Maximum atomic spin moment, maximum gap near the Fermi level and distance to the site's neighbours computed for a set of point defects in crystals that contain antimony

Using r2SCAN in the unnamed code, we computed the maximum atomic spin moment, maximum gap near the Fermi level and distance to the site's neighbours of 9 point defects in crystals that contain antimony. The table summarizes these results.

```
crystal     crystal structure                             defect  max. spin moment of an atom (μB)  max. gap near the Fermi level (eV)  mean distance to neighbours (Å)
Mg2InSbN4              Pmn2_1         Ge-doped, cell of 32 atoms                               0.4                                 1.5                            1.875
K2Al2Sb2O7              P-3m1         Sn-doped, cell of 26 atoms                               0.1                                 2.4                            1.956
CaSb2O6                 P-31m                            4.17% N                               0.7                                 2.2                            2.067
PbSb2S3O3                  Cm         Sn-doped, cell of 27 atoms                               0.3                                 1.4                            2.089
CuSbS2                   Pnma         Mn-doped, cell of 32 atoms                               4.2                                 0.8                            2.401
Tl3SbS3                   R3m          P-doped, cell of 28 atoms                               0.3                                 1.0                            2.501
GaSb              zinc blende         Mn-doped, cell of 32 atoms                               4.2                                 0.3                            2.665
SbS2                        –  Bi-doped, sheet, cell of 30 atoms                               0.2                                 1.0                            2.930
InSb              zinc blende                           6.25% Gd                               7.1                                 0.3                            2.999
```

The 3 crystals that contain oxygen have a mean maximum gap near the Fermi level of 2.0 eV. The remaining crystals average 0.8 eV. In most cases, the crystals with a larger distance to the site's neighbours have a smaller maximum gap near the Fermi level. Bi-doped SbS2 and Mn-doped CuSbS2 form an exception. Bi-doped SbS2 leads in distance to the site's neighbours, with 2.930 Å against 2.401 Å. Its maximum gap near the Fermi level is larger nonetheless, with 1.0 eV against 0.8 eV.